Calculations with PBE in CP2K 2026.2 supplied the formation energy, maximum zone-centre phonon frequency without LO shift and minimum optical phonon frequency shown below for 10 crystals that contain yttrium.

| crystal | structure | formation energy (eV/atom) | max. phonon at Γ, no LO shift (cm⁻¹) | min. optical phonon at Γ (cm⁻¹) |
|---|---|---|---|---|
| Y4As2Te3 | P-6m2 | −1.06 | 211.27 | −29 |
| YTaO4 | I4_1/amd | −3.22 | 901.59 | 84 |
| YGaO3 | R-3c | −2.61 | 675.64 | −131 |
| YAlN2 | P4/mmm | −1.07 | 599.45 | −310 |
| YAlO3 | R3m | −3.18 | 663.20 | 194 |
| YTaO4 | P-4m2 | −3.10 | 653.93 | −177 |
| YTe | WC type | −1.32 | 171.08 | 156 |
| Y6SnPb | P4/mmm | −0.35 | 159.83 | 64 |
| Y2ScAlN4 | P-42m | −1.36 | 593.67 | 135 |
| YGeSbS4 | I-4m2 | −0.80 | 248.13 | −136 |

In this table the highest formation energy belongs to Y6SnPb (−0.35 eV/atom) and the lowest to YTaO4 (I4_1/amd) (−3.22 eV/atom). On the whole, the formation energy is lower where the maximum zone-centre phonon frequency without LO shift is higher.

One exception is YGeSbS4: its maximum zone-centre phonon frequency without LO shift of 248.13 cm⁻¹ is higher than the 171.08 cm⁻¹ of YTe, but its formation energy, −0.80 eV/atom, is higher than that of YTe, −1.32 eV/atom. The 4 crystals that contain oxygen have a mean formation energy of −3.03 eV/atom, against −0.99 eV/atom for the others. Where the table gives a phonon frequency with a minus sign, the frequency is imaginary, and the structure cannot be regarded as stable in this form.